What you see in the table are the mean nearest-neighbour distance, density and formation energy of 11 crystals of space group P-6m2, calculated with PBE using CP2K. Unlike the other columns, the mean atomic mass is fixed by the formula alone.

| crystal | mean nearest-neighbour distance (Å) | density (g/cm³) | formation energy (eV/atom) | mean atomic mass (u) |
|---|---|---|---|---|
| ScAlIn2O6 | 2.0243 | 5.4 | -2.32 | 39.8 |
| Li2HfMoO4 | 2.1168 | 7.3 | -2.14 | 44.0 |
| MgZnO2 | 2.0295 | 4.3 | -2.00 | 30.4 |
| Zr2SO | 2.4697 | 6.3 | -1.91 | 57.6 |
| Ti2MoSiC2 | 2.2116 | 5.6 | -0.67 | 40.6 |
| LiCo6P4 | 2.2628 | 6.5 | -0.57 | 44.0 |
| TaW2N3 | 2.2020 | 15.7 | -0.53 | 98.4 |
| La2Sc2Si3 | 2.7082 | 3.7 | -0.35 | 64.6 |
| TiAlW | 2.6433 | 9.0 | -0.03 | 86.2 |
| SiSn | 2.5100 | 4.3 | 0.15 | 73.4 |
| Ge3Pb | 2.5565 | 6.2 | 0.18 | 106.3 |

As a rough pattern, crystals with a higher mean atomic mass also tend to have a higher formation energy, though not every pair follows it. Not every pair fits. For TaW2N3 the mean atomic mass is 98.4 u and for SiSn it is 73.4 u, so TaW2N3 is ahead there. Its formation energy, however, is lower: -0.53 eV/atom for TaW2N3, 0.15 eV/atom for SiSn. Of all the crystals here, Ge3Pb has the highest formation energy, at 0.18 eV/atom, and ScAlIn2O6 has the lowest, at -2.32 eV/atom.